The table lists the change in volume per atom and distance to the site's neighbours of 10 point defects in crystals that contain selenium, calculated with r2SCAN+D3(BJ) in the unnamed plane-wave code.

| crystal | crystal structure | defect | change in volume (%) | mean distance to neighbours (Å) |
|---|---|---|---|---|
| Sn2SeS3 | R-3m | Bi-doped, cell of 24 atoms | 1.294 | 3.004 |
| PtSnSeS3 | P3m1 | Bi-doped, −0.8% biaxial strain in the (0001) plane, cell of 24 atoms | 2.176 | 2.988 |
| WMoTe2Se2 | P3m1 | Sb-doped, cell of 24 atoms | 3.479 | 2.854 |
| HfGeSe | P4/nmm | Cl-doped, cell of 48 atoms | −0.093 | 2.854 |
| TiSe2 | CdI2 type | Sb-doped, cell of 27 atoms | −0.368 | 2.801 |
| HfSe2 | CdI2 type | 25% In | 0.072 | 2.741 |
| WSe2 | P6_3/mmc | Li-doped, cell of 54 atoms | 0.475 | 2.582 |
| Pt3SnSe6S2 | P3m1 | 4.17% Cl | 0.391 | 2.560 |
| WMoSe2S2 | Cm | P-doped, cell of 36 atoms | −0.916 | 2.419 |
| InSe | P-6m2 | 25% Re | −10.000 | 2.412 |

Among the listed crystals, distance to the site's neighbours is largest for Bi-doped Sn2SeS3 (3.004 Å) and smallest for InSe with 25% Re (2.412 Å). A larger distance to the site's neighbours is mostly accompanied by a larger change in volume per atom. Compared with Li-doped WSe2, Cl-doped HfGeSe has a larger distance to the site's neighbours (2.854 Å against 2.582 Å), while its change in volume per atom is smaller (−0.093 % against 0.475 %). A further deviation occurs for Sb-doped TiSe2 and Pt3SnSe6S2 with 4.17% Cl. With distance to the site's neighbours values of 2.801 Å and 2.560 Å, Sb-doped TiSe2 has the larger distance to the site's neighbours, yet its change in volume per atom (−0.368 %) is smaller than that of Pt3SnSe6S2 with 4.17% Cl (0.391 %). For P-doped WMoSe2S2 and InSe with 25% Re, distance to the site's neighbours agrees closely (2.419 Å against 2.412 Å), but change in volume per atom does not (−0.916 % against −10.000 %).